### Comparison of crystals that contain molybdenum by volume per atom and formation energy

The table lists the volume per atom and formation energy of 9 crystals that contain molybdenum, calculated with PET-OMAD-S in UPET.

| crystal | structure | volume per atom (Å³) | formation energy (eV/atom) |
|---|---|---|---|
| Ti3Mo4 | C2/m | 15.4 | -0.14 |
| IrMo | CsCl type | 15.0 | 0.33 |
| WMo3 | Fm-3m | 15.4 | 0.00 |
| MoN | P6_3mc | 9.8 | -0.63 |
| NbMo4 | R-3m | 16.2 | 0.35 |
| WMo2N3 | C2/m | 9.8 | -0.55 |
| W4Mo | Fmmm | 15.6 | 0.00 |
| TaMo2SbN2 | P4mm | 13.1 | -0.17 |
| TaMoCN | R3m | 10.5 | -0.59 |

- Of the crystals listed, 4 contain nitrogen. Their volume per atom averages 10.8 Å³, that of the others 15.5 Å³.
- Ordered by formation energy, the crystals fall roughly into the same order of volume per atom.
- IrMo is an exception: its formation energy is higher than that of Ti3Mo4 (0.33 eV/atom against -0.14 eV/atom), yet its volume per atom is smaller (15.0 Å³ against 15.4 Å³).